Crystals that contain oxygen: band gaps

For 16 crystals that contain oxygen, the band gaps were calculated with mBJ in VASP. The results are listed in the table below. All calculations used structures previously relaxed with PBE. Unlike the calculated properties, the mean atomic mass requires nothing beyond the formula.

```
crystal     structure  mean atomic mass (u)  band gap (eV)
ZrSi2GeO8          Pm                 29.00           2.73
Li16Nb2N8O        R-3                 15.74           4.47
Si2CO6           C222                 18.24           8.22
MgCdPb2O4          Pm                 76.89           2.86
Lu2GaInO6       P-6m2                 63.05           4.08
ScIn3O6            R3                 48.54           3.80
LuYTa2O8           P2                 62.81           5.37
AlAsO4         P3_121                 27.65           6.26
Mg3ZnO4          C2/m                 25.29           4.94
K2CO3            C2/c                 23.03           7.35
Al2O3             R3m                 20.39           5.92
Sr2Ta2O7        Fd-3m                 59.01           2.36
AlAuO2       P6_3/mmc                 63.99           1.11
NbSbO5             Cc                 42.09           3.19
ScTaO4         Cmc2_1                 48.32           4.61
HfSn3O8         P-4m2                 55.22           2.69
```

Si2CO6 has the largest band gap in the table (8.22 eV). The smallest band gap is found for AlAuO2 (1.11 eV). Sorted by mean atomic mass, the crystals fall roughly into the reverse order by band gap. A higher mean atomic mass usually comes with a smaller band gap.

The tendency does not hold for LuYTa2O8 and ZrSi2GeO8. The mean atomic mass of LuYTa2O8, 62.81 u, is higher than that of ZrSi2GeO8, 29.00 u, but its band gap, 5.37 eV, is larger than the 2.73 eV of ZrSi2GeO8. The tendency is also broken by AlAsO4 and Li16Nb2N8O. Although the mean atomic mass of AlAsO4 is higher, at 27.65 u against 15.74 u, its band gap of 6.26 eV is larger than the 4.47 eV of Li16Nb2N8O.